The table gives bulk modulus, transverse speed of sound and Poisson's ratio of 12 crystals of four elements. These are calculated values, obtained with MACE-MPA-0+D3(BJ) in MACE 0.3.16.

| crystal | bulk modulus (GPa) | transverse speed of sound (km/s) | Poisson's ratio |
|---|---|---|---|
| HfSi2GeO8 (P-1) | 253.48 | 4.796 | 0.25 |
| MgSc4ZnO8 (F-43m) | 159.45 | 4.286 | 0.30 |
| Al3Ga5In2N10 (Pm) | 223.98 | 4.247 | 0.27 |
| Y2AlGa2N5 (R-3m) | 197.17 | 3.694 | 0.31 |
| YAl2Cu3O6 (C2/m) | 149.67 | 3.474 | 0.32 |
| LaIn2PO6 (P-3m1) | 123.95 | 2.603 | 0.36 |
| Na3LiNb4O12 (C2) | 70.04 | 2.501 | 0.34 |
| La2SnPbO6 (R-3) | 83.40 | 2.260 | 0.31 |
| Zn4CdHgS6 (Pm) | 70.12 | 2.156 | 0.35 |
| Sc3SbTe4Se2 (Pm) | 26.54 | 1.919 | 0.19 |
| Zn2Be3Cd2Te7 (R3m) | 54.49 | 1.879 | 0.34 |
| Cd4TeSe2S (Cm) | 44.03 | 1.493 | 0.37 |

- The bulk modulus ranges from 26.54 GPa for Sc3SbTe4Se2 to 253.48 GPa for HfSi2GeO8.
- Sorting by transverse speed of sound roughly sorts by bulk modulus too. A higher transverse speed of sound mostly means a higher bulk modulus.
- MgSc4ZnO8 and Al3Ga5In2N10 go against this. MgSc4ZnO8 has the higher transverse speed of sound (4.286 km/s against 4.247 km/s), yet its bulk modulus is lower: 159.45 GPa against 223.98 GPa.
- The 3 crystals that contain tellurium have a mean bulk modulus of 41.69 GPa. The others average 147.92 GPa.

Not every crystal here is known to be possible to make. Some exist only on paper. Calculations of this kind do not settle that.